# Calculated volume per atom, transverse speed of sound and elastic constant C13 of crystals of space group P-3m1

Calculations with PET-OMat-S in UPET provided the volume per atom, transverse speed of sound and elastic constant C13 for the 13 crystals of space group P-3m1 in the following table.

| crystal | volume per atom (Å³) | transverse speed of sound (km/s) | C13 (GPa) |
|---|---|---|---|
| VMo3N4 | 9.763 | 5.0 | 203 |
| NiMoP2 | 13.543 | 3.9 | 126 |
| HfTa2C3 | 11.610 | 3.7 | 176 |
| MnCo6 | 10.659 | 3.4 | -3 |
| Zn2NiO3 | 9.921 | 3.2 | 117 |
| VCrAs2 | 15.832 | 3.0 | 105 |
| Ni7RuSi4 | 11.227 | 2.9 | 124 |
| HfRuN2 | 11.194 | 2.7 | 221 |
| Nb2BiAsS4 | 20.878 | 2.2 | 44 |
| Fe3Co4Ni2Ge3 | 11.838 | 1.8 | 101 |
| Zn2SnTe2Se | 24.991 | 1.8 | 36 |
| HgPd2Se3 | 21.983 | 1.4 | 32 |
| Mg2CdBi2 | 29.669 | 0.9 | 29 |

Of all entries, VMo3N4 has the highest transverse speed of sound (5.0 km/s) and Mg2CdBi2 the lowest (0.9 km/s). In general, a higher transverse speed of sound goes with a smaller volume per atom in this table, though not in every case. One case against the tendency: NiMoP2, with a higher transverse speed of sound than HfRuN2 (3.9 km/s against 2.7 km/s), has a volume per atom of 13.543 Å³, which is larger than the 11.194 Å³ of HfRuN2. Likewise, the pair of HfTa2C3 and Zn2NiO3 does not follow the pattern, since HfTa2C3 has the higher transverse speed of sound (3.7 km/s against 3.2 km/s) while its volume per atom (11.610 Å³) is larger than that of Zn2NiO3 (9.921 Å³).